## Calculated volume per atom and density of crystals of space group P-6m2

Listed here are 7 crystals of space group P-6m2 together with their volume per atom and density, which were computed with PBE+D3(BJ) using VASP.

\begin{tabular}{lrr}
\hline
crystal & volume per atom (Å³) & density (g/cm³) \\
\hline
NbSn3Se8 & 23.367 & 6.400 \\
TaSbP2Cl2 & 22.996 & 5.242 \\
NbSbSe4 & 22.843 & 6.428 \\
ZrW2MoSe8 & 20.827 & 7.884 \\
TaRe3Te2S6 & 18.982 & 8.654 \\
Ta2NbMoS8 & 18.474 & 6.046 \\
B7SbN8 & 10.704 & 3.001 \\
\hline
\end{tabular}

Among the entries, NbSn3Se8 has the largest volume per atom at 23.367 Å³, while B7SbN8 has the smallest, at 10.704 Å³. No evident connection between the density and the volume per atom emerges from these data. The density of a crystal equals its mean atomic mass divided by its volume per atom. When the mass is given in u and the volume in Å³, the result times 1.6605 is the density in g/cm³. A mean volume per atom of 22.346 Å³ is found for the 3 crystals that contain selenium, against 17.789 Å³ for all other entries.